The table below collects the mean nearest-neighbour distances for 17 crystals that contain aluminium, computed with HSEsol in the unnamed plane-wave code. The mean atomic mass column isn't a calculated result, since it simply follows from the formula.

```
crystal              mean atomic mass (u)  mean nearest-neighbour distance (Å)
AlCuO2 (P6_3/mmc)                    30.6                               1.8545
Al5Cu (I4/mcm)                       33.1                               2.5690
Sc2AlSi2 (Immm)                      34.6                               2.5511
V2AlN (P6_3/mmc)                     35.7                               2.1411
Cr2AlN (P6_3/mmc)                    36.2                               2.1699
Al5Rh (I4/mcm)                       39.6                               2.5402
Al5Pd (I4/mcm)                       40.2                               2.5878
AlNi (CsCl type)                     42.8                               2.4643
Al3NiCuRu (Amm2)                     50.7                               2.4281
Al5Pt (I4/mcm)                       55.0                               2.5871
HfZn3Al3 (R-3m)                      65.1                               2.7783
HfZn3Al2Ga (C2/m)                    71.2                               2.7486
Zr3Al3PdRh2 (P-62m)                  74.1                               2.6425
Lu2AlSi2 (Immm)                      86.6                               2.6150
Hf2AlSi2 (Immm)                      88.0                               2.5432
Zr3Al3PdIr2 (P-62m)                  93.9                               2.6512
Ta4Al3 (P6/mmm)                     115.0                               2.6251
```

Of all the crystals here, HfZn3Al3 gives the largest mean nearest-neighbour distance, 2.7783 Å, and AlCuO2 the smallest mean nearest-neighbour distance, 1.8545 Å. As a rough rule in this table, a larger mean nearest-neighbour distance goes along with a higher mean atomic mass, with some exceptions. One exception is Al5Cu against Al3NiCuRu: Al5Cu has the larger mean nearest-neighbour distance (2.5690 Å against 2.4281 Å), yet its mean atomic mass is lower, 33.1 u against 50.7 u. A further pair goes against the trend. Comparing Al5Pd with Hf2AlSi2, the mean nearest-neighbour distance is 2.5878 Å against 2.5432 Å, so Al5Pd has the larger mean nearest-neighbour distance, while its mean atomic mass comes out lower: 40.2 u against 88.0 u. Similar mean nearest-neighbour distance doesn't mean similar mean atomic mass, as Sc2AlSi2 (2.5511 Å) and Hf2AlSi2 (2.5432 Å) show with a mean atomic mass of 34.6 u and 88.0 u respectively.